### Films with (10-10) faces and their density of states near the Fermi level and work function

Calculations with the unnamed plane-wave code at the r2SCAN level have now been completed for 10 films with (10-10) faces, and the table gives their density of states near the Fermi level and work function. All structures come from an earlier relaxation with PBE.

| crystal | crystal structure | film | DOS within 0.2 eV of the Fermi level (states/eV per atom) | work function (eV) |
|---|---|---|---|---|
| NiMoP2(10-10) | P6_3/mmc | 14.5 Å | 0.4 | 5.0 |
| MoP(10-10) | – | 14 Å, P at the surface | 0.5 | 4.8 |
| Ni3W2Si(10-10) | P6_3/mmc | 8.2 Å | 1.1 | 4.8 |
| MoN(10-10) | P6_3/mmc | 7.4 Å | 0.6 | 4.8 |
| Ni(10-10) | hcp | 17.2 Å | 1.5 | 4.7 |
| ReB2(10-10) | P6_3/mmc | 10.1 Å | 0.3 | 4.7 |
| PtSb2(10-10) | P-3m1 | 6.9 Å | 0.6 | 4.6 |
| HfNbAlC(10-10) | P-3m1 | 5.5 Å | 0.7 | 4.3 |
| HfOs2(10-10) | P6_3/mmc | 4.5 Å | 1.0 | 4.1 |
| SrCu4As2(10-10) | R-3m | 6.1 Å | 0.3 | 3.8 |

No clear connection between work function and density of states near the Fermi level appears in these results. Averaged over the 3 crystals that contain nickel, the density of states near the Fermi level is 1.0 states/eV per atom, compared with 0.6 states/eV per atom for all others.